# Table of formation energy and volume per atom for crystals of space group I-4m2

Using Quantum ESPRESSO 7.5 with PBEsol, we calculated the formation energy and volume per atom for 14 crystals of space group I-4m2. The table shows what came out.

| crystal | formation energy (eV/atom) | volume per atom (Å³) |
|---|---|---|
| PdPtGe | −0.451 | 16.2 |
| CrWCN | −0.101 | 9.4 |
| ZrNbSi2O8 | −2.918 | 10.7 |
| TaAl2Cu | −0.100 | 14.8 |
| ZrSi2SnO8 | −2.697 | 10.8 |
| RbInH4 | −0.044 | 18.2 |
| TaCoNiSi2 | −0.543 | 12.5 |
| MgZn4Te3Se2 | −0.594 | 26.4 |
| BaLiGaP2 | −0.825 | 20.5 |
| AlCuAu2 | −0.282 | 14.9 |
| Hf3W2C5 | −0.005 | 14.2 |
| Al2In3P5 | −0.342 | 23.2 |
| Sc2TeSe2 | −1.303 | 27.9 |
| TaAl2Ir | −0.430 | 15.1 |

For these crystals, the formation energy and the volume per atom seem to vary independently of each other. If we split the table, the 3 crystals that contain silicon come to a mean volume per atom of 11.3 Å³, compared with 18.3 Å³ for the others.